**Computed maximum shift of a host atom and outward shift of the neighbours of selected point defects in crystals that contain sulfur**

Listed here are 12 point defects in crystals that contain sulfur with their maximum shift of a host atom and outward shift of the neighbours. I obtained every value from PBE+D3(BJ) calculations run in GPAW.

| crystal | crystal structure | defect | max. shift of a host atom (Å) | mean outward shift of neighbours (Å) |
|---|---|---|---|---|
| MoSeS | P6_3mc | Mo vacancy, cell of 23 atoms | 0.09 | −0.036 |
| WMoSe2S2 | P3m1 | S vacancy (site 4 of 4), cell of 35 atoms | 0.04 | −0.041 |
| MoS2 | P6_3/mmc | S vacancy, cell of 23 atoms | 0.04 | −0.027 |
| TiTeS | P3m1 | Te-on-Ti antisite, cell of 27 atoms | 0.20 | 0.193 |
| HfTeS | P-6m2 | Te-on-S antisite, cell of 24 atoms | 0.16 | 0.130 |
| SnS2 | CdI2 type | S-on-Sn antisite, −2.4% biaxial strain in the (0001) plane, cell of 27 atoms | 0.12 | −0.111 |
| Sn2TeS3 | P3m1 | S vacancy (site 3 of 3), cell of 23 atoms | 0.70 | 0.014 |
| W4Te3S5 | Pm | S vacancy (site 1 of 5), cell of 23 atoms | 0.05 | −0.034 |
| SnSeS | P3m1 | S vacancy (site 2 of 2), cell of 23 atoms | 0.70 | 0.025 |
| GeSnSe3S | P3m1 | Se vacancy (site 3 of 3), cell of 23 atoms | 0.14 | 0.139 |
| ZrTiS4 | P-3m1 | Zr vacancy, +1% biaxial strain in the (0001) plane, cell of 23 atoms | 0.04 | −0.039 |
| TiSnSeS3 | P3m1 | S vacancy (site 2 of 3), cell of 23 atoms | 0.26 | 0.261 |

I see a general tendency for outward shift of the neighbours and maximum shift of a host atom to increase together. The S vacancy in MoS2 goes against this. Its outward shift of the neighbours is larger than that of the S-on-Sn antisite in SnS2 (−0.027 Å against −0.111 Å), yet its maximum shift of a host atom is smaller (0.04 Å against 0.12 Å). Another case I noted: the outward shift of the neighbours of the Se vacancy in GeSnSe3S is larger than that of the S vacancy in Sn2TeS3 (0.139 Å and 0.014 Å), while its maximum shift of a host atom, at 0.14 Å, is smaller than the 0.70 Å I obtained for the S vacancy in Sn2TeS3.